## Calculated mean nearest-neighbour distance and surface energy of films that contain yttrium

We list 19 films that contain yttrium in the table below. Each row shows the mean nearest-neighbour distance and surface energy of one crystal. These values were computed with PET-OMat-S in UPET.

```
crystal,crystal structure,film,mean nearest-neighbour distance (Å),surface energy (J/m²)
YPt(001),Pnma,11.0 Å,2.833,1.2
Y2Si2O7(110),C2/m,10.7 Å,1.749,0.9
YVSi2(110),Pmc2_1,9.2 Å,2.530,1.0
YC2(100),I4/mmm,7.2 Å,1.684,1.1
Y2GaInN4(11-20),R-3m,8.4 Å,2.142,1.6
YAlNi(10-10),P-62m,18.1 Å,2.649,1.4
YScInN3(100),C2/m,9.8 Å,2.159,2.1
Y2ZnPt(110),P4/mmm,5.0 Å,2.830,0.9
YMg2(10-10),P6_3/mmc,10.4 Å,3.112,0.8
YNi2B2C(100),I4/mmm,7.0 Å,1.828,2.0
YMnSi(100),P4/nmm,3.9 Å,2.554,1.5
Y2O3(0001),R-3c,12.5 Å,2.191,1.3
YB2(11-20),P6/mmm,11.5 Å,2.066,1.9
YSc4N5(110),C2/m,9.1 Å,2.102,2.3
YCrO3(001),Pnma,5.2 Å,2.008,1.5
YScO3(100),Pnma,5.7 Å,2.044,1.2
YSb(110),rock salt,8.7 Å,3.042,1.0
YIr2Si2(100),I4/mmm,12.0 Å,2.519,2.0
YNbO4(010),Imm2,9.9 Å,1.957,0.8
```

Consider the 3 crystals that contain nitrogen. Their surface energy has a mean of 2.0 J/m². The other crystals have a mean surface energy of 1.3 J/m². No clear link between the surface energy and the mean nearest-neighbour distance appears in this table.